**Worked example: minimum direct gap and electron affinity of films with (0001) faces that contain oxygen**

This exercise uses 12 films with (0001) faces that contain oxygen. Their minimum direct gap and electron affinity come from calculations with r2SCAN in VASP 6.6.1. All structures were first relaxed. This was done with PBEsol.

| crystal | crystal structure | film | minimum direct gap (eV) | electron affinity (eV) |
|---|---|---|---|---|
| CO2(0001) | P3_121 | 7.7 Å | 6.2 | 3.67 |
| Al2O3(0001) | R-3c | 13.0 Å | 5.7 | 1.25 |
| Y2O3(0001) | P-3m1 | 5.8 Å | 4.8 | 2.08 |
| Lu2O3(0001) | P-3m1 | 5.6 Å | 4.7 | 2.56 |
| Sc2O3(0001) | R-3c | 9.4 Å | 4.7 | 3.81 |
| MgGeO3(0001) | R-3 | 9.2 Å | 4.7 | 1.60 |
| La2O3(0001) | P-3m1 | 18.1 Å | 4.4 | 1.30 |
| SiO2(0001) | P3_221 | 7.3 Å | 4.2 | 4.63 |
| TiZnO3(0001) | R-3 | 9.2 Å | 3.6 | 3.19 |
| GeO2(0001) | P3_221 | 5.7 Å | 2.6 | 5.92 |
| In2O3(0001) | R-3c | 14.6 Å | 1.8 | 4.85 |
| Rh2O3(0001) | R-3c | 4.6 Å | 0.4 | 4.72 |

The minimum direct gap ranges from 0.4 eV for Rh2O3(0001) to 6.2 eV for CO2(0001). Sort the crystals by electron affinity. The minimum direct gap then mostly falls. So a larger electron affinity tends to mean a smaller minimum direct gap. Compare CO2(0001) and La2O3(0001). The electron affinity is larger for CO2(0001), 3.67 eV against 1.30 eV. Still, the minimum direct gap of CO2(0001) is larger, 6.2 eV against 4.4 eV. SiO2(0001) and Rh2O3(0001) are almost alike in electron affinity, with 4.63 eV and 4.72 eV. In minimum direct gap they are clearly apart, with 4.2 eV and 0.4 eV.